Below are 17 crystals that contain scandium with their formation energy, mean nearest-neighbour distance and density, as calculated using MACE with MACE-MPA-0. The mean atomic mass is not a calculated result. It follows directly from the formula.

| crystal | structure | mean atomic mass (u) | formation energy (eV/atom) | mean nearest-neighbour distance (Å) | density (g/cm³) |
|---|---|---|---|---|---|
| Sr2ScTaO6 | C2/c | 49.7 | -3.37 | 2.1422 | 6.12 |
| LuScTi2O6 | P-3m1 | 41.2 | -3.35 | 2.0359 | 5.66 |
| Sc2NbO5 | Cmc2_1 | 32.9 | -3.28 | 2.0273 | 4.06 |
| Sc2TiGeO7 | Cm | 29.3 | -3.09 | 1.8517 | 3.69 |
| Sc3BiO6 | R-3 | 44.0 | -3.05 | 2.1095 | 5.57 |
| LuSc2BiO6 | P4/mmm | 57.0 | -2.63 | 2.1711 | 7.21 |
| Sc3InSe2O4 | Amm2 | 47.2 | -2.49 | 2.2823 | 5.12 |
| ScTaCd2O6 | P4/mmm | 54.7 | -2.26 | 2.1187 | 6.86 |
| YScAsTe | Cm | 84.1 | -1.41 | 2.8201 | 5.57 |
| Sc3InN | Pm-3m | 52.7 | -1.15 | 2.4232 | 4.88 |
| Sc2GaBN4 | Aem2 | 28.3 | -1.13 | 1.7602 | 4.27 |
| ScRhTe | half-Heusler | 91.8 | -1.06 | 2.7264 | 7.33 |
| ScTiPt2 | Amm2 | 120.7 | -1.03 | 2.6646 | 11.63 |
| ScInN2 | Pmm2 | 46.9 | -0.82 | 2.2723 | 6.38 |
| YSc3Ga3In2N9 | P31m | 43.8 | -0.79 | 2.1805 | 6.32 |
| Mg2Sc6N | Fm-3m | 36.9 | -0.44 | 2.4570 | 2.86 |
| Sc2Al | P6_3/mmc | 39.0 | -0.35 | 2.9093 | 3.04 |

Density ranges from 2.86 g/cm³ for Mg2Sc6N up to 11.63 g/cm³ for ScTiPt2. As a general tendency, a higher mean atomic mass goes with a higher density in this table. Against the tendency, Sc3InN shows a higher mean atomic mass than YSc3Ga3In2N9 (52.7 u vs. 43.8 u), while its density is lower (4.88 g/cm³ vs. 6.32 g/cm³). Although the atoms of Sc3InN are heavier than those of YSc3Ga3In2N9, its volume per atom of 17.9 Å³, against 11.5 Å³, makes it the less dense of the two. YScAsTe and ScInN2 form a further exception. YScAsTe has the higher mean atomic mass (84.1 u against 46.9 u), yet its density (5.57 g/cm³) is lower than that of ScInN2 (6.38 g/cm³). Volume per atom explains the result: 25.1 Å³ for YScAsTe against 12.2 Å³ for ScInN2. This more than offsets the heavier atoms of YScAsTe and makes it the less dense crystal.